In this example we look at 13 crystals that contain magnesium. For each of them the table gives the band gap and formation energy, all calculated with PBEsol using GPAW.

```
crystal	structure	band gap (eV)	formation energy (eV/atom)
BaMgF4	R-3m	5.333	-3.481
Mg3ZnO4	Pmmm	2.927	-2.421
KNaMg2As2	P4mm	0.974	-0.640
MgZnTe2	Pmn2_1	1.681	-0.592
MgZn7Cd2Te10	Pm	0.955	-0.422
MgSn2PbTe4	Imma	0.000	-0.412
Mg2OsH6	Fm-3m	3.279	-0.396
Y2MgNiAg	Cmmm	0.000	-0.366
Mg4SiGe	P4/mmm	0.000	-0.217
MgMn2GaNi4	R-3m	0.000	-0.154
Mg2CdWTe6	Imm2	0.000	-0.049
MgTi3	Cu3Au type	0.000	0.164
MgNb3	Fm-3m	0.000	0.307
```

If we sort the table by formation energy, MgNb3 comes out on top with 0.307 eV/atom, and BaMgF4 sits at the bottom with −3.481 eV/atom. In most cases, the crystal with the larger band gap of a pair is also the one whose formation energy is lower, so one property tends to fall as the other rises. We should not expect the rule to hold for every pair. For Mg2OsH6 and KNaMg2As2, the band gap values are 3.279 eV and 0.974 eV, so Mg2OsH6 has the larger one, but the formation energy values are −0.396 eV/atom and −0.640 eV/atom, and the formation energy of Mg2OsH6 is higher.

A calculation of this kind does not reveal whether each crystal can be made in practice, and some of the crystals here exist only on paper.